Calculations with PBE+U in GPAW provide the maximum atomic spin moment, degree of spin polarisation near the Fermi level and density of states near the Fermi level of the 6 crystals that contain barium gathered in the table below. All structures had first been relaxed with PBEsol, and the present calculations were carried out on these relaxed structures. Of the quantities in the table, only the mean atomic mass is not a calculated result, being given by the formula of each crystal.

| crystal | structure | mean atomic mass (u) | max. spin moment of an atom (μB) | degree of spin polarisation (%) | DOS within 0.2 eV of the Fermi level (states/eV per atom) |
|---|---|---|---|---|---|
| Ba2TaFeO6 | P4/mmm | 61 | 4.21 | 46.9 | 0.0 |
| Ba2NbFeO6 | P4/mmm | 52 | 4.20 | 46.0 | 0.0 |
| BaFeO3 | P6_3/mmc | 48 | 3.51 | 79.7 | 0.8 |
| BaCaCr2O6 | P4/mmm | 38 | 2.36 | 90.2 | 0.7 |
| BaCoO3 | P6_3/mmc | 49 | 0.84 | 97.4 | 0.3 |
| Ba2CuWO6 | Fm-3m | 62 | 0.62 | 100.0 | 0.2 |

The mean atomic mass broadly moves against the density of states near the Fermi level, so that crystals whose density of states near the Fermi level is higher tend to have a mean atomic mass that is lower. The tendency does not hold everywhere. Compared with Ba2NbFeO6, Ba2CuWO6 has the higher density of states near the Fermi level (0.2 states/eV per atom against 0.0 states/eV per atom) but a mean atomic mass that is higher, 62 u against 52 u.